Calculated change in volume per atom and distance to the site's neighbours for point defects in crystals that contain gallium

The table contains 15 point defects in crystals that contain gallium together with their change in volume per atom and distance to the site's neighbours, which were calculated with SevenNet-0+D3(BJ) in SevenNet.

```
crystal	crystal structure	defect	change in volume (%)	mean distance to neighbours (Å)
MnGa2Se4	I-4	10% Ge	0.39	2.4325
GaAlN2	P3m1	25% Zn	0.47	1.9879
Al2GaInSe6	P1	25% Ti	0.42	2.4100
Al4GaN5	R3m	5% O	0.79	1.9880
Al5GaN6	P31m	20% Zn	3.75	2.0221
GaAl3As4	P-4m2	Ni-doped, cell of 32 atoms	-1.52	2.3191
GaIn3Se2S2	P3m1	12.5% I	2.25	2.9430
Al2Ga3N5	I-4m2	10% Zn	0.60	2.0214
Ga3InCu4O8	P-3m1	12.5% Cl	8.84	2.0724
Ga2HgSe4	I-4	Sn-doped, cell of 35 atoms	1.23	2.6088
GaInSb2	P3m1	12.5% Si	-2.69	2.5249
GaInSe2	R3m	Zn-doped, cell of 28 atoms	-0.88	2.4725
GaCuTe2	I-42d	12.5% Ge	0.42	2.6836
Al3Ga3Fe2	P2/m	Li-doped, cell of 32 atoms	-0.30	2.5896
Ga7InP8	I-4m2	Se-doped, cell of 32 atoms	0.86	2.5277
```

Within this set of crystals, change in volume per atom and distance to the site's neighbours showed no clear connection. The change in volume per atom ranged from -2.69 % for GaInSb2 with 12.5% Si to 8.84 % for Ga3InCu4O8 with 12.5% Cl.